### Band gap, ionisation energy and electron affinity of films that contain cadmium: calculated values

Please find below the band gap, ionisation energy and electron affinity of 11 films that contain cadmium, which I calculated with r2SCAN in VASP. The crystal structures had been relaxed beforehand with PBEsol.

| crystal | crystal structure | film | band gap (eV) | ionisation energy (eV) | electron affinity (eV) |
|---|---|---|---|---|---|
| Rb2CdCl4(100) | I4/mmm | 10.4 Å | 3.9 | 6.53 | 2.58 |
| SrCd2Sb2(11-20) | P-3m1 | 4.7 Å | 1.5 | 4.58 | 3.05 |
| CdTe(110) | zinc blende | 4.6 Å | 2.4 | 5.56 | 3.15 |
| ZnCd3Te4(010) | Cm | 9.0 Å | 2.3 | 5.62 | 3.37 |
| MgZn2Cd2Te5(010) | Imm2 | 8.9 Å | 2.2 | 5.56 | 3.40 |
| CdSb(001) | Pbca | 4.3 Å | 1.1 | 4.57 | 3.43 |
| Cd5SeS4(11-20) | R3m | 4.2 Å | 2.4 | 6.12 | 3.68 |
| MgCdSe2(110) | I-42d | 10.6 Å | 2.5 | 6.29 | 3.80 |
| CdPbSe2(100) | Pmn2_1 | 4.0 Å | 1.3 | 5.33 | 3.98 |
| CdSe(110) | zinc blende | 12.9 Å | 1.6 | 5.96 | 4.35 |
| Cd2As2SeO6(110) | – | 11 Å, Se at the surface | 2.1 | 6.66 | 4.57 |

There is a general tendency for the band gap to be larger where the ionisation energy is higher. This does not hold for Cd2As2SeO6(110) and CdTe(110). The ionisation energy of Cd2As2SeO6(110) is higher, at 6.66 eV against 5.56 eV, but its band gap is smaller, at 2.1 eV against 2.4 eV. The tendency does not hold for CdSe(110) and MgZn2Cd2Te5(010) either. Of these two, CdSe(110) has the higher ionisation energy (5.96 eV versus 5.56 eV), and yet its band gap of 1.6 eV is smaller than that of MgZn2Cd2Te5(010), which is 2.2 eV. In the table, Rb2CdCl4(100) has the largest band gap and CdSb(001) the smallest band gap, with values of 3.9 eV and 1.1 eV respectively.